Crystals that contain cobalt: calculated elastic constant C33 and elastic constant C11

We consider 14 crystals that contain cobalt. Their elastic constant C33 and elastic constant C11 were calculated at the PET-OMat-S level with UPET and are listed in the table.

```
crystal               C33 (GPa)  C11 (GPa)
Li2MnCoP2 (P-4m2)           105     148.08
CoAuSn2 (P3m1)              161     113.86
CoCuAg2 (R3m)               180     188.12
CaCoNiAs2 (I-4m2)           110     172.38
Co5Ag6Ir (P3m1)             199     222.87
FeCoPd (P3m1)               286     223.79
NbGaCo2 (P4/mmm)            249     266.03
Co2NiRuSi8 (R3m)            227     204.55
In3Co2Ni (P-3m1)            206     188.65
Ga3Fe3Co4Ni2 (P-3m1)        336     298.88
Ti4CoNiRh2 (P4/mmm)         210     181.30
Be2GaCo4Ge (R-3m)           361     344.29
CoMoSi4 (R-3m)              323     231.03
Li2FeCoAs2 (P-4m2)           95     134.24
```

The elastic constant C11 and the elastic constant C33 broadly rise together: a higher elastic constant C11 usually goes with a higher elastic constant C33. An example that departs from the trend is Li2MnCoP2. Its elastic constant C11 of 148.08 GPa lies above the 113.86 GPa of CoAuSn2, yet its elastic constant C33 is lower: 105 GPa against 161 GPa. The values of the elastic constant C11 span a range between CoAuSn2, at 113.86 GPa, and Be2GaCo4Ge, at 344.29 GPa.